We calculated the effective hole mass and band gap of 9 crystals of space group P-3m1 with r2SCAN, using Quantum ESPRESSO 7.5, and the results are collected in the table. The structures used here were not relaxed with the same method. They had been relaxed earlier with PBE. The mean atomic mass is not a calculated result. It follows directly from the formula.

| crystal | hole mass (mₑ) | mean atomic mass (u) | band gap (eV) |
|---|---|---|---|
| LaScO3 | 3.598 | 46.4 | 3.540 |
| Rb3BrCl2 | 1.591 | 67.9 | 5.055 |
| LaYSc2O6 | 1.582 | 41.4 | 3.751 |
| Na3I2Cl | 0.931 | 59.7 | 4.016 |
| CsAg3O2 | 0.801 | 81.4 | 1.580 |
| CsAu3O2 | 0.670 | 126.0 | 2.199 |
| Ba2NaLiPd2H6 | 0.633 | 43.6 | 1.636 |
| Sr2H3I | 0.372 | 50.9 | 2.628 |
| BaCd2P2 | 0.193 | 84.8 | 0.948 |

The largest effective hole mass in the table belongs to LaScO3, at 3.598 mₑ, and the smallest to BaCd2P2, at 0.193 mₑ. As a rule, though not a strict one, the crystals with a larger band gap are also those with a larger effective hole mass. One exception is Sr2H3I compared with CsAg3O2. Although the band gap of Sr2H3I is larger, at 2.628 eV against 1.580 eV, its effective hole mass of 0.372 mₑ is smaller than the 0.801 mₑ of CsAg3O2. If we separate out the 4 crystals that contain oxygen, their mean effective hole mass is 1.663 mₑ, against 0.744 mₑ for the rest.